# Fermi velocity and density of states near the Fermi level of crystals of the CsCl type that contain ruthenium

I calculated the Fermi velocity and density of states near the Fermi level of 9 crystals of the CsCl type that contain ruthenium with WC. The program used was FLEUR. The results are collected in the table. These calculations start from structures that had already been relaxed with PBEsol. The mean atomic mass is not a calculated result. It follows directly from the chemical formula.

| crystal | mean Fermi velocity (×10⁵ m/s) | DOS within 0.2 eV of the Fermi level (states/eV per atom) | mean atomic mass (u) |
|---|---|---|---|
| TaRu | 3.49 | 1.493 | 141.01 |
| HfRu | 6.72 | 0.227 | 139.78 |
| NbRu | 3.45 | 1.531 | 96.99 |
| ZrRu | 6.35 | 0.299 | 96.15 |
| CoRu | 3.23 | 1.649 | 80.00 |
| NiRu | 4.20 | 1.159 | 79.88 |
| VRu | 3.07 | 1.589 | 76.01 |
| TiRu | 7.36 | 0.255 | 74.47 |
| AlRu | 5.69 | 0.773 | 64.03 |

In most cases, a higher Fermi velocity goes with a lower density of states near the Fermi level. Comparing CoRu and VRu shows an exception. The Fermi velocity is higher for CoRu (3.23 ×10⁵ m/s) than for VRu (3.07 ×10⁵ m/s). The density of states near the Fermi level, however, is higher for CoRu (1.649 states/eV per atom) than for VRu (1.589 states/eV per atom). The highest Fermi velocity in the table belongs to TiRu (7.36 ×10⁵ m/s). The lowest Fermi velocity belongs to VRu (3.07 ×10⁵ m/s). The series VRu 3.07 ×10⁵ m/s, NbRu 3.45 ×10⁵ m/s, TaRu 3.49 ×10⁵ m/s follows one group of the periodic table downward. The Fermi velocity becomes larger at every step.